Table of density of states near the Fermi level and volume per atom for crystals of space group Pm that contain germanium

Calculations with LDA in VASP supplied the density of states near the Fermi level and volume per atom shown below for 13 crystals of space group Pm that contain germanium. The mean atomic mass is not a calculated result but follows directly from the formula.

| crystal | mean atomic mass (u) | DOS within 0.2 eV of the Fermi level (states/eV per atom) | volume per atom (Å³) |
|---|---|---|---|
| Ni3IrSi3Ge | 65.6 | 0.274 | 12.60 |
| Pd4Si3Ge | 72.8 | 0.277 | 14.63 |
| Pt4Si3Ge | 117.2 | 0.230 | 15.06 |
| NbNi4Ge3 | 68.2 | 0.600 | 12.73 |
| PdIr3Si3Ge | 105.0 | 0.239 | 14.41 |
| CoNi3Si3Ge | 49.0 | 0.264 | 11.78 |
| TiNi2PdGe4 | 70.3 | 0.641 | 14.54 |
| Ni4Si3Ge | 49.0 | 0.266 | 11.89 |
| CoPd3Si2Ge2 | 72.5 | 0.288 | 14.08 |
| HfTiSiGe | 81.8 | 0.253 | 15.87 |
| Ni4PtGe3 | 81.0 | 0.495 | 12.50 |
| Pt2Ru2Si3Ge | 93.6 | 0.127 | 14.17 |
| Co2NiIrGe4 | 82.4 | 0.468 | 13.37 |

The volume per atom is largest for HfTiSiGe and smallest for CoNi3Si3Ge, the two values being 15.87 Å³ and 11.78 Å³. Crystals with a larger volume per atom tend to have a higher mean atomic mass as well, although the relation is not strict. Compared with Co2NiIrGe4, TiNi2PdGe4 has the larger volume per atom (14.54 Å³ against 13.37 Å³) and yet the lower mean atomic mass (70.3 u against 82.4 u). A further exception is found in Pd4Si3Ge and Pt2Ru2Si3Ge. Although the volume per atom of Pd4Si3Ge is larger, at 14.63 Å³ compared with 14.17 Å³, its mean atomic mass (72.8 u) is lower than that of Pt2Ru2Si3Ge (93.6 u). In the series Ni4Si3Ge 11.89 Å³, Pd4Si3Ge 14.63 Å³, Pt4Si3Ge 15.06 Å³, only one element changes, moving down a group, and the volume per atom rises at each step.

As a rule, LDA gives slightly smaller volumes than those measured, and hence slightly higher densities. It should be borne in mind that calculations of this sort cannot establish whether all of these crystals can be made. Some exist only on paper.